### Computed values for crystals that contain hafnium: formation energy and mean nearest-neighbour distance

Calculated formation energy and mean nearest-neighbour distance are given for 18 crystals that contain hafnium. The calculations were done with PBE in VASP. The column of mean atomic mass comes from the formula, not from the calculations.

| crystal | formation energy (eV/atom) | mean atomic mass (u) | mean nearest-neighbour distance (Å) |
|---|---|---|---|
| HfSi2N4 (I-42d) | -1.1446 | 42 | 1.79 |
| Y2HfTiO7 (C2/m) | -3.4604 | 47 | 1.96 |
| Hf4H7O (P-43m) | -0.8029 | 61 | 2.07 |
| ZrHf3N4 (C2/m) | -1.7618 | 85 | 2.26 |
| HfTi3Si4 (Pm) | -0.7688 | 54 | 2.51 |
| ZrHfTa2Nb2N6 (Cm) | -1.2957 | 75 | 2.20 |
| Rb2HfCdS4 (P-6m2) | -0.8738 | 74 | 2.65 |
| Hf3SnO8 (P-4m2) | -3.0064 | 65 | 2.06 |
| HfTi3O8 (Immm) | -3.1496 | 38 | 1.97 |
| ZrHfW2Si2 (P-62m) | -0.5273 | 116 | 2.63 |
| ZrHf2SiO8 (P2) | -3.2038 | 50 | 1.93 |
| Zr2HfNi3 (Amm2) | -0.4879 | 90 | 2.65 |
| BaSrHf2S6 (P-6m2) | -1.7291 | 77 | 2.72 |
| ZrHfV2H8 (R-3m) | -0.3077 | 32 | 1.89 |
| Zr2HfO6 (I4/mmm) | -3.4182 | 51 | 2.21 |
| HfCoRh2Ir3As4 (Pm) | -0.3244 | 120 | 2.45 |
| ZrHfTi4N6 (P3m1) | -1.7109 | 45 | 2.17 |
| Na2HfWO6 (R-3) | -2.5581 | 50 | 2.05 |

The mean nearest-neighbour distance ranges from 1.79 Å for HfSi2N4 to 2.72 Å for BaSrHf2S6. When the crystals are compared, a higher mean atomic mass is usually matched by a larger mean nearest-neighbour distance. One exception is ZrHfTa2Nb2N6 compared with HfTi3Si4: ZrHfTa2Nb2N6 has the higher mean atomic mass of the two (75 u against 54 u), yet its mean nearest-neighbour distance is smaller (2.20 Å against 2.51 Å). HfCoRh2Ir3As4 and BaSrHf2S6 also go against the tendency. HfCoRh2Ir3As4 has the higher mean atomic mass (120 u against 77 u). Yet its mean nearest-neighbour distance is smaller than that of BaSrHf2S6: 2.45 Å against 2.72 Å. For ZrHfTa2Nb2N6, the mean atomic mass is 75 u, and for Rb2HfCdS4, 74 u. These are nearly the same. The mean nearest-neighbour distance values, 2.20 Å and 2.65 Å, are not.